The table lists maximum shift of a host atom and outward shift of the neighbours for 17 oxygen vacancies in crystals that contain oxygen. I calculated all values with SevenNet-0 in SevenNet.

\begin{tabular}{lrrrr}
\hline
crystal & crystal structure & defect & max. shift of a host atom (Å) & mean outward shift of neighbours (Å) \\
\hline
TaNb2BiO10 & Amm2 & O vacancy (site 3 of 6), cell of 27 atoms & 2.57 & 0.02 \\
Mg2ZnCdO4 & P4/mmm & O vacancy (next to 2 Cd and 4 Mg), cell of 31 atoms & 0.70 & -0.10 \\
AlIn2Cu3O6 & C2/m & O vacancy (next to 2 Al, 1 Cu and 1 In), cell of 35 atoms & 0.69 & 0.10 \\
ScGa3O6 & P-3m1 & O vacancy (next to 4 Ga), cell of 29 atoms & 0.66 & 0.02 \\
MgZnO2 & Cm & O vacancy (next to 1 Mg and 3 Zn), −2\% biaxial strain in the (10-10) plane, cell of 31 atoms & 0.62 & -0.07 \\
Al3GaO6 & R3 & O vacancy (site 1 of 2), cell of 39 atoms & 0.61 & -0.05 \\
ZnCdO2 & P3m1 & O vacancy (site 4 of 6), cell of 35 atoms & 0.44 & 0.40 \\
ZnCuO2 & P3m1 & O vacancy (next to 1 Cu and 3 Zn), cell of 35 atoms & 0.39 & 0.37 \\
ZrHfO4 & Pmmn & O vacancy (site 3 of 4), cell of 47 atoms & 0.37 & 0.22 \\
GeO2 & P3\_121 & O vacancy, cell of 26 atoms & 0.37 & -0.29 \\
HfTi3O8 & Cm & O vacancy (site 1 of 8), cell of 35 atoms & 0.37 & 0.24 \\
SiO2 & P6\_322 & O vacancy (site 2 of 2), cell of 35 atoms & 0.36 & -0.36 \\
ZnO & P4\_2/mnm & O vacancy, +3\% biaxial strain in the (001) plane, cell of 31 atoms & 0.30 & -0.20 \\
Mg2HfSiO6 & R3 & O vacancy (1-fold site), cell of 39 atoms & 0.27 & -0.17 \\
LiAl5O8 & Pmna & O vacancy (site 2 of 3), cell of 27 atoms & 0.27 & -0.07 \\
Hf2TiNbO8 & Pmmm & O vacancy (next to 2 Hf and 1 Nb), cell of 35 atoms & 0.15 & -0.04 \\
K3Ta2NbO9 & P4/mmm & O vacancy (site 1 of 4), cell of 29 atoms & 0.14 & 0.12 \\
\hline
\end{tabular}

In this table the maximum shift of a host atom does not follow the outward shift of the neighbours in any clear way. Of all entries, the O vacancy in ZnCdO2 has the largest outward shift of the neighbours (0.40 Å) and the O vacancy in SiO2 the smallest (-0.36 Å).